Calculated birefringence and Poisson's ratio for crystals that contain magnesium

Calculated quantities: birefringence and Poisson's ratio. Set: 8 crystals that contain magnesium. Method: PBE. Program: VASP 6.6.1. Unlike the other quantities, the mean atomic mass requires no calculation of the crystal. It is fixed by the formula. Synthesizability is outside the scope of these calculations, and some of the crystals exist only on paper.

| crystal | birefringence, extraordinary less ordinary index | mean atomic mass (u) | Poisson's ratio |
|---|---|---|---|
| Mg2ZrHfO6 (R3) | -0.1624 | 41 | 0.287 |
| MgHfO3 (R-3) | -0.1464 | 50 | 0.285 |
| Y2Mg3As4 (P-43m) | 0.0000 | 61 | 0.355 |
| MgSc4ZnN4F4 (F-43m) | 0.0000 | 29 | 0.313 |
| Mg4SnPbO8 (F-43m) | 0.0000 | 39 | 0.306 |
| Mg3Se2S (I-4m2) | 0.0005 | 44 | 0.341 |
| Mg2SeS (P-4m2) | 0.0024 | 40 | 0.341 |
| Mg4PBr5 (P-62m) | 0.1313 | 53 | 0.335 |

Crystals with a higher Poisson's ratio mostly have a higher birefringence as well. Y2Mg3As4 and Mg4PBr5 deviate from this tendency. Y2Mg3As4 has the higher Poisson's ratio of the two (0.355 against 0.335), yet its birefringence is lower than that of Mg4PBr5 (0.0000 against 0.1313).